## Formation energy and volume per atom in crystals that contain titanium

What follows is a table of 12 crystals that contain titanium. For each, the formation energy and volume per atom come from calculations with PBEsol, carried out in VASP.

| crystal | structure | formation energy (eV/atom) | volume per atom (Å³) |
|---|---|---|---|
| MgHf2Ti | Pmm2 | 0.1517 | 20.123 |
| Ti3Al6Ni2W | P2/m | -0.3974 | 14.370 |
| Ti5Al10Ru | P4mm | -0.4477 | 15.300 |
| Ti3NbAl6Ni2 | P2/m | -0.4513 | 14.591 |
| ZrTi3Si8 | Pmm2 | -0.6865 | 14.539 |
| TiWCN | R3m | -0.8042 | 9.898 |
| Ti3Si3N8 | R3 | -1.1933 | 11.036 |
| Ti3Si3N8 | P-6 | -1.2581 | 12.063 |
| HfTi2N3 | R32 | -1.5854 | 10.314 |
| TiSO4 | Cmmm | -1.6505 | 10.045 |
| Ti2NbN3 | C2/m | -1.7146 | 9.714 |
| Hf3TiO8 | Pmmm | -3.4238 | 10.206 |

There is a general tendency in the table for a higher formation energy to go along with a larger volume per atom. Compare TiWCN and HfTi2N3: the formation energy is higher for TiWCN (-0.8042 eV/atom, against -1.5854 eV/atom), while the volume per atom is smaller (9.898 Å³, against 10.314 Å³). Of the crystals in the table, 5 contain nitrogen. Their mean volume per atom is 10.605 Å³, against 14.168 Å³ for the others.